## The volume per atom, density of states near the Fermi level and formation energy of crystals that contain carbon

Using the unnamed code and PBEsol, I worked out the volume per atom, density of states near the Fermi level and formation energy of 12 crystals that contain carbon. The results are gathered in the table. No calculation lies behind the mean atomic mass. The formula fixes it.

| crystal | structure | mean atomic mass (u) | volume per atom (Å³) | DOS within 0.2 eV of the Fermi level (states/eV per atom) | formation energy (eV/atom) |
|---|---|---|---|---|---|
| V4C3O | R-3m | 32 | 8.9 | 0.502 | -0.89 |
| TiTaV2C4 | C2/m | 47 | 9.6 | 0.434 | -0.67 |
| TaWC2 | Imm2 | 97 | 10.8 | 0.570 | -0.25 |
| Mn6AlAgC2 | P4/mmm | 49 | 11.1 | 0.665 | -0.07 |
| ZrTa2C3 | P-3m1 | 82 | 11.5 | 0.287 | -0.80 |
| NiPd5C2 | C2 | 77 | 12.3 | 0.466 | 0.14 |
| ZrHfC2 | P-6m2 | 73 | 12.4 | 0.138 | -0.80 |
| AuPd5C2 | C2 | 94 | 13.2 | 0.326 | 0.24 |
| Nb2PC | P6_3/mmc | 57 | 13.3 | 0.320 | -0.90 |
| Si6SnC3 | Cm | 32 | 13.7 | 0.214 | 0.40 |
| Ti2AlC | R-3m | 34 | 13.7 | 0.367 | -0.72 |
| Hf2PC | R3m | 100 | 18.9 | 0.480 | -0.45 |

Of all the crystals in the table, Si6SnC3 has the highest formation energy, 0.40 eV/atom. The lowest formation energy, -0.90 eV/atom, belongs to Nb2PC. Here the volume per atom and the formation energy appear to go their own ways. I find AuPd5C2 and Nb2PC close in volume per atom (13.2 Å³ and 13.3 Å³) but well apart in formation energy (0.24 eV/atom and -0.90 eV/atom).